For 8 crystals of space group P4/mmm that contain carbon I ran PBE calculations in VASP to get the basal-plane product of resistivity and mean free path, lattice parameter c and bulk modulus. The values are in the table.

| crystal | basal-plane product of resistivity and mean free path (×10⁻¹⁶ Ω m²) | c (Å) | bulk modulus (GPa) |
|---|---|---|---|
| Nb2CN | 5.9 | 4.46 | 305.48 |
| TaNbC2 | 7.3 | 4.48 | 313.54 |
| HfTaC2 | 10.3 | 4.54 | 282.71 |
| HfNbC2 | 10.6 | 4.55 | 270.48 |
| ZrVC2 | 12.8 | 4.42 | 241.35 |
| TiCrCN | 16.0 | 4.16 | 242.33 |
| HfTiC2 | 26.1 | 4.50 | 239.22 |
| ZrHfC2 | 31.9 | 4.68 | 231.20 |

The bulk modulus and the basal-plane product of resistivity and mean free path tend to move in opposite directions in this table, although a few rows break the pattern. Compare TaNbC2 and Nb2CN. The bulk modulus of TaNbC2 is higher (313.54 GPa against 305.48 GPa), and still its basal-plane product of resistivity and mean free path is larger (7.3 ×10⁻¹⁶ Ω m² against 5.9 ×10⁻¹⁶ Ω m²). I split the table: the 3 crystals that contain niobium average 7.9 ×10⁻¹⁶ Ω m² in basal-plane product of resistivity and mean free path, the remaining ones 19.4 ×10⁻¹⁶ Ω m².